## Minimum direct gap and electronic permittivity of crystals of three elements

The calculations cover 6 crystals of three elements. They were run with PBE+D3 in Quantum ESPRESSO 7.5. The table collects the resulting minimum direct gap and electronic permittivity. These calculations use structures that were relaxed with PBEsol. The mean atomic mass follows from the formula, not from the calculations.

\begin{tabular}{lrrr}
\hline
crystal & mean atomic mass (u) & minimum direct gap (eV) & electronic relative permittivity \\
\hline
LiAlO2 (R-3m) & 16.48 & 6.598 & 3.09 \\
SiGeO4 (C222\_1) & 27.45 & 4.436 & 2.56 \\
SiGeO4 (Cmmm) & 27.45 & 3.125 & 3.86 \\
Na2Be3S4 (P-6m2) & 22.36 & 2.462 & 3.77 \\
MgZnO2 (P3m1) & 30.42 & 1.827 & 3.73 \\
LaSF (P4/nmm) & 63.32 & 1.406 & 5.69 \\
\hline
\end{tabular}

- LiAlO2 has the largest minimum direct gap here, 6.598 eV. LaSF has the smallest, 1.406 eV.
- Crystals with a larger minimum direct gap mostly have a lower mean atomic mass. This is a tendency, not a strict rule.
- SiGeO4 (C222_1) and Na2Be3S4 do not fit the tendency. SiGeO4 (C222_1) has a larger minimum direct gap (4.436 eV, against 2.462 eV for Na2Be3S4). Its mean atomic mass is higher all the same (27.45 u, against 22.36 u).